Table of density, mean nearest-neighbour distance and formation energy for crystals that contain fluorine

For 13 crystals that contain fluorine, the density, mean nearest-neighbour distance and formation energy were calculated with PBEsol in GPAW 26.7.0 and collected in the table below. The mean atomic mass was worked out from the formula and was not part of the computed results.

```
crystal          structure  density (g/cm³)  mean nearest-neighbour distance (Å)  mean atomic mass (u)  formation energy (eV/atom)
KYF4                  R-3m              3.6                               2.2821                  34.0                       -3.72
RbKAl2F8              Cmmm              3.4                               1.9857                  27.5                       -3.34
Al3GaF12             Im-3m              3.2                               1.8129                  23.7                       -3.27
CsTiTlF6              P3m1              5.2                               2.1124                  55.5                       -2.99
NaF              rock salt              2.8                               2.3162                  21.0                       -2.70
K2NiF4              I4/mmm              3.4                               2.1722                  30.4                       -2.31
Na3TlF6              Fm-3m              4.0                               2.3257                  38.7                       -2.25
SnPbF4                R-3m              6.7                               2.5107                  67.0                       -2.24
Mn3ZnF8              P-42m              4.6                               2.0564                  31.8                       -2.18
KNiF3     cubic perovskite              4.0                               2.1671                  31.0                       -2.17
GeF2            P2_12_12_1              3.9                               1.8957                  36.9                       -2.07
SrCdSbF             P4/nmm              6.2                               2.7098                  85.2                       -1.77
CuF               wurtzite              6.1                               1.9160                  41.3                       -0.85
```

Of all entries, SnPbF4 had the highest density, at 6.7 g/cm³, and NaF the lowest, at 2.8 g/cm³. Where the density was higher, the mean atomic mass was mostly higher too. An example that did not follow was Mn3ZnF8 against GeF2. The density was 4.6 g/cm³ for Mn3ZnF8 and 3.9 g/cm³ for GeF2, yet the mean atomic mass of Mn3ZnF8 (31.8 u) was lower than that of GeF2 (36.9 u). The lower density of GeF2 comes entirely from the space its atoms occupy. Its volume per atom is 15.836 Å³, compared with 11.502 Å³ for Mn3ZnF8, and this more than offsets its heavier atoms. The 4 crystals that contain potassium averaged 3.6 g/cm³ in density, while all other crystals averaged 4.7 g/cm³.

These calculations did not show whether all of these crystals can be made, and some of them exist only on paper.